## Electron affinity and minimum direct gap in films that contain zinc

The table lists electron affinity and minimum direct gap for 8 films that contain zinc. All values were calculated with RPBE in SIESTA. The crystal structures were relaxed beforehand with PBE.

| crystal | crystal structure | film | electron affinity (eV) | minimum direct gap (eV) |
|---|---|---|---|---|
| Mg2ZnCdS4(11-20) | P3m1 | 10.1 Å | 3.191 | 2.744 |
| ZnSiN2(11-20) | P3m1 | 6.2 Å | 3.736 | 1.394 |
| Mg2Zn2HgTe5(11-20) | R3m | 9.1 Å | 3.505 | 1.851 |
| Zn5Se2S3(11-20) | R3m | 3.9 Å | 2.706 | 3.350 |
| MgZn4Te5(11-20) | R3m | 4.4 Å | 2.615 | 2.837 |
| Mg2ZnHgTe4(11-20) | R3m | 9.1 Å | 3.485 | 1.881 |
| ZnS(11-20) | P6_3mc | 3.8 Å | 2.627 | 3.609 |
| La2ZnP2Te(11-20) | P-6m2 | 4.6 Å | 3.297 | 1.419 |

ZnS(11-20) has the largest minimum direct gap in the table, 3.609 eV. ZnSiN2(11-20) has the smallest, 1.394 eV. Mostly, the electron affinity is smaller in crystals whose minimum direct gap is larger. Against the trend, Mg2Zn2HgTe5(11-20) has a larger minimum direct gap than La2ZnP2Te(11-20), 1.851 eV against 1.419 eV, and an electron affinity that is larger, 3.505 eV against 3.297 eV. Split the table into the 3 crystals that contain sulfur and the rest. The mean minimum direct gap is 3.234 eV in the first group and 1.876 eV in the second.